Calculated minimum direct gaps of crystals of four elements

This table holds calculated minimum direct gaps for 18 crystals of four elements, obtained with HSE06@PBE in GPAW. The geometries used here came from an earlier relaxation with PBE. The mean atomic mass was not a calculated result but followed from the formula.

| crystal | structure | mean atomic mass (u) | minimum direct gap (eV) |
|---|---|---|---|
| Ba2TaBiSe6 | Fm-3m | 114 | 1.56 |
| CaHgI2F2 | R-3m | 89 | 4.01 |
| CsTlPb2F6 | R3 | 87 | 5.08 |
| Ba3CdP2O | P4/mmm | 86 | 1.26 |
| ZrHfPb2O6 | P4mm | 78 | 3.71 |
| Ba2TaSbS6 | R-3 | 77 | 1.32 |
| GeSnSb4S8 | Cm | 67 | 0.82 |
| CaZnI2F2 | R-3m | 66 | 4.79 |
| LuYGaN3 | Imm2 | 63 | 2.50 |
| BaZr2PbO6 | P4/mmm | 62 | 4.93 |
| Sr3BAsO3 | P6_3/mmc | 50 | 2.80 |
| Ba2NbAlO6 | Fm-3m | 49 | 4.87 |
| Y2TaNbO8 | C2 | 48 | 5.90 |
| Y4Ga3BN8 | Pm | 43 | 1.50 |
| Na2Li2Se3O | P3m1 | 39 | 1.14 |
| BaLiGaF6 | P-31c | 36 | 8.39 |
| KLi6BiO6 | R-3m | 28 | 3.03 |
| NaLiAl2S4 | P3m1 | 27 | 1.39 |

BaLiGaF6 had the largest minimum direct gap, 8.39 eV, and GeSnSb4S8 the smallest, 0.82 eV. We saw no clear link between the minimum direct gap and the mean atomic mass of these crystals. Taken as a group, the 4 crystals that contain fluorine averaged 5.57 eV in minimum direct gap, the remaining ones 2.62 eV.